Calculated ionisation energy and band gap, films with (0001) faces

Below: ionisation energy and band gap for 9 films with (0001) faces, as calculated with LDA in Quantum ESPRESSO.

<table>
<tr><th>crystal</th><th>crystal structure</th><th>film</th><th>ionisation energy (eV)</th><th>band gap (eV)</th></tr>
<tr><td>GaP(0001)</td><td>R-3m</td><td>6.3 Å</td><td>4.8</td><td>1.458</td></tr>
<tr><td>Te(0001)</td><td>P3_121</td><td>11.9 Å</td><td>5.4</td><td>0.238</td></tr>
<tr><td>Si15As2N18(0001)</td><td>–</td><td>7 Å, As at the surface</td><td>5.5</td><td>1.196</td></tr>
<tr><td>Si15P2N18(0001)</td><td>–</td><td>7 Å, P at the surface</td><td>6.0</td><td>1.423</td></tr>
<tr><td>CdSnO3(0001)</td><td>R-3</td><td>9.9 Å</td><td>6.7</td><td>1.734</td></tr>
<tr><td>Al2O3(0001)</td><td>–</td><td>9 Å, Al at the surface</td><td>6.8</td><td>4.812</td></tr>
<tr><td>In2O3(0001)</td><td>R-3c</td><td>7.2 Å</td><td>6.9</td><td>1.635</td></tr>
<tr><td>LiNb2HO6(0001)</td><td>–</td><td>9 Å, H at the surface</td><td>8.2</td><td>3.419</td></tr>
<tr><td>GeO2(0001)</td><td>P3_221</td><td>7.5 Å</td><td>8.5</td><td>2.897</td></tr>
</table>

The highest ionisation energy in the table was found for GeO2(0001), at 8.5 eV. The lowest ionisation energy was that of GaP(0001), at 4.8 eV. In most cases, a crystal with a larger band gap also showed a higher ionisation energy. GaP(0001) and Si15As2N18(0001) were one exception. Although GaP(0001) had the larger band gap (1.458 eV, against 1.196 eV for Si15As2N18(0001)), its ionisation energy of 4.8 eV was lower than the 5.5 eV of Si15As2N18(0001). For Al2O3(0001) and GeO2(0001) the tendency did not hold either. The band gap was 4.812 eV for Al2O3(0001) and 2.897 eV for GeO2(0001), so the band gap of Al2O3(0001) was larger. The ionisation energy was 6.8 eV for Al2O3(0001) and 8.5 eV for GeO2(0001), so the ionisation energy of Al2O3(0001) was lower. The 5 crystals that contain oxygen had a mean ionisation energy of 7.4 eV. The others had a mean of 5.4 eV.